**A data brief on crystals of space group Cmcm that contain germanium: formation energy and maximum atomic spin moment**

We calculated the formation energy and maximum atomic spin moment of 15 crystals of space group Cmcm that contain germanium with PBE, using VASP. The results are summarized in the table.

| crystal | formation energy (eV/atom) | max. spin moment of an atom (μB) |
|---|---|---|
| SrFeGe | -0.12 | 2.61 |
| Ba2Cr2Ir4Ge3 | -0.14 | 2.58 |
| CaIn3FeGe | -0.06 | 2.05 |
| YCr2Fe4Ge6 | -0.25 | 1.96 |
| Mg5Fe2Ge5 | -0.13 | 1.82 |
| Y5Fe2Co3Ge | -0.26 | 1.57 |
| V2CrGeC | -0.34 | 1.21 |
| Sc2TiFe2Ge3 | -0.56 | 0.01 |
| Ga4Ni5Ge | -0.37 | 0.00 |
| ScZrCoGe4 | -0.57 | 0.00 |
| Sc3Co2SiGe2 | -0.74 | 0.00 |
| Ca4Ni4Ge3 | -0.52 | 0.00 |
| Lu3Ni2Ge3 | -0.82 | 0.00 |
| Ta2Ga2Co5Ge3 | -0.04 | 0.00 |
| Lu2CoGe4 | -0.55 | 0.00 |

Taking only the 6 crystals that contain iron, the maximum atomic spin moment averages 1.67 μB. The remaining crystals average 0.42 μB. Crystals with a higher formation energy tend to have a larger maximum atomic spin moment as well. The trend does not hold for Ta2Ga2Co5Ge3 and Y5Fe2Co3Ge. Although Ta2Ga2Co5Ge3 has a higher formation energy (-0.04 eV/atom versus -0.26 eV/atom), its maximum atomic spin moment is smaller, at 0.00 μB compared with 1.57 μB.